Table of longitudinal speed of sound, Young's modulus and Poisson's ratio for crystals that contain tantalum

The table lists the longitudinal speed of sound, Young's modulus and Poisson's ratio of 9 crystals that contain tantalum, calculated with HSE06 in VASP.

| crystal | longitudinal speed of sound (km/s) | Young's modulus (GPa) | Poisson's ratio |
|---|---|---|---|
| Ta2O5 (C2/m) | 4.3 | 71 | 0.3364 |
| KTaO3 (R-3) | 4.7 | 94 | 0.3046 |
| KTaO3 (Cmmm) | 6.0 | 179 | 0.3009 |
| TaIrSn (half-Heusler) | 4.8 | 235 | 0.3085 |
| TaIrGe (half-Heusler) | 5.0 | 245 | 0.3152 |
| TaAgO3 (cubic perovskite) | 6.4 | 275 | 0.2987 |
| LiTaO3 (cubic perovskite) | 7.6 | 297 | 0.2763 |
| NaTaO3 (cubic perovskite) | 7.5 | 314 | 0.2601 |
| KTaO3 (cubic perovskite) | 7.5 | 340 | 0.2352 |

As a tendency, the Young's modulus grows with the longitudinal speed of sound across these crystals. LiTaO3 has a higher longitudinal speed of sound than KTaO3 (cubic perovskite) (7.6 km/s against 7.5 km/s), yet its Young's modulus is lower: 297 GPa against 340 GPa. Replacing one element by the next in its group raises the Young's modulus at each step: LiTaO3 297 GPa, NaTaO3 314 GPa, KTaO3 (cubic perovskite) 340 GPa.